This table gives calculated values of mean nearest-neighbour distance, c-axis Drude plasma energy and product of resistivity and mean free path for 16 crystals that contain yttrium. The calculations were done with r2SCAN in the unnamed plane-wave code. The mean atomic mass is included for comparison. It follows from the formula rather than from the calculations.

```
crystal  structure  mean nearest-neighbour distance (Å)  mean atomic mass (u)  c-axis Drude plasma energy (eV)  resistivity × mean free path (×10⁻¹⁶ Ω m²)
YAuSn       P6_3mc                               2.8651                 134.9                              1.1                                      105.75
Y3N2          R-3m                               2.3984                  58.9                              1.4                                       22.46
Y2Si          R-3m                               2.8440                  68.6                              2.9                                       25.24
Y3Mg2Sn      P-3m1                               3.1877                  72.3                              3.1                                       30.63
Y3Mg2Al      P-3m1                               3.2085                  57.1                              3.1                                       18.65
La2Y2O      P4/mmm                               2.6851                  94.3                              3.5                                       11.51
Y3Zn2Cu     P4/mmm                               3.0414                  76.8                              3.5                                       14.03
YGa2        P6/mmm                               2.6652                  76.1                              4.2                                       15.55
YNi2B2C     I4/mmm                               1.8544                  40.0                              4.4                                        9.55
YB2         P6/mmm                               2.1745                  36.8                              4.8                                       12.24
YAg2B2C     I4/mmm                               1.9595                  56.4                              4.8                                       15.13
YAu2        I4/mmm                               2.9922                 160.9                              5.1                                       15.87
YRh2Si2     I4/mmm                               2.5293                  70.2                              5.3                                       15.87
YOs2Si2     I4/mmm                               2.5406                 105.1                              5.5                                       12.08
YNi2Si2     I4/mmm                               2.4396                  52.5                              5.9                                       10.39
YPd2Si2     I4/mmm                               2.5392                  71.6                              6.9                                       11.33
```

There is a tendency here: the larger the product of resistivity and mean free path, the lower the c-axis Drude plasma energy. It does not hold for every pair. Not every pair follows this. The c-axis Drude plasma energy of YRh2Si2 (5.3 eV) is higher than that of La2Y2O (3.5 eV), even though YRh2Si2 has a larger product of resistivity and mean free path, 15.87 ×10⁻¹⁶ Ω m² against 11.51 ×10⁻¹⁶ Ω m².